Densities of states near the Fermi level of crystals that contain antimony

Here we turn to 7 crystals that contain antimony. Their densities of states near the Fermi level, as calculated with PBE in CP2K, are listed in the table that follows. The geometries entering these calculations come from a prior relaxation with PBE+D3(BJ). The mean atomic mass listed in the table follows from the formula of each crystal and does not depend on the calculations.

```
crystal	structure	mean atomic mass (u)	DOS within 0.2 eV of the Fermi level (states/eV per atom)
NbSbTe4	P-6m2	121	0.741
NbSbSe4	P-6m2	88	0.711
TaBi2SbI2	P-6m2	162	0.667
NbSbF8	C2/m	37	0.259
VSbP2Cl2	P-6m2	51	0.505
VSbCl8	Cmmm	46	0.355
NbSbS4	P2/m	57	0.194
```

We can see a general tendency here: where the mean atomic mass is higher, the density of states near the Fermi level is mostly higher as well. The tendency does not hold for NbSbS4 and VSbCl8. With a higher mean atomic mass (57 u against 46 u), NbSbS4 still has a lower density of states near the Fermi level (0.194 states/eV per atom against 0.355 states/eV per atom). Of the crystals in the table, NbSbTe4 has the highest density of states near the Fermi level, 0.741 states/eV per atom, and NbSbS4 the lowest, 0.194 states/eV per atom.